**Calculated Young's modulus, elastic constant C33 and bulk modulus of crystals of space group R-3m**

The table below lists the Young's modulus, elastic constant C33 and bulk modulus of 10 crystals of space group R-3m, all calculated with CHGNet 0.3.0 in the chgnet package.

| crystal | Young's modulus (GPa) | C33 (GPa) | bulk modulus (GPa) |
|---|---|---|---|
| TiTaO4 | 217.32 | 351.0 | 255 |
| HfGeO4 | 162.14 | 216.0 | 233 |
| Co3CuPd4O8 | 74.96 | 328.4 | 160 |
| CoCu3Pd4O8 | 72.27 | 370.3 | 145 |
| Mn3Co2O5 | 86.41 | 163.5 | 118 |
| CdNiO2 | 60.18 | 174.7 | 118 |
| Ni3Cu2SbO8 | 51.62 | 173.1 | 105 |
| Li4Co3RuO8 | 108.42 | 140.6 | 103 |
| GaP | 45.25 | 85.7 | 59 |
| Y2C | 28.25 | 36.4 | 39 |

On the whole, the Young's modulus is higher where the bulk modulus is higher, although this is a tendency and not a strict rule. CoCu3Pd4O8 and Li4Co3RuO8 go against this. Although CoCu3Pd4O8 has the higher bulk modulus of the two (145 GPa and 103 GPa), its Young's modulus of 72.27 GPa is lower than the 108.42 GPa of Li4Co3RuO8. The Young's modulus ranges from 28.25 GPa for Y2C up to 217.32 GPa for TiTaO4. It should be remembered that not all of these crystals are known to be makeable. Calculations of this kind cannot settle that, and some exist only on paper.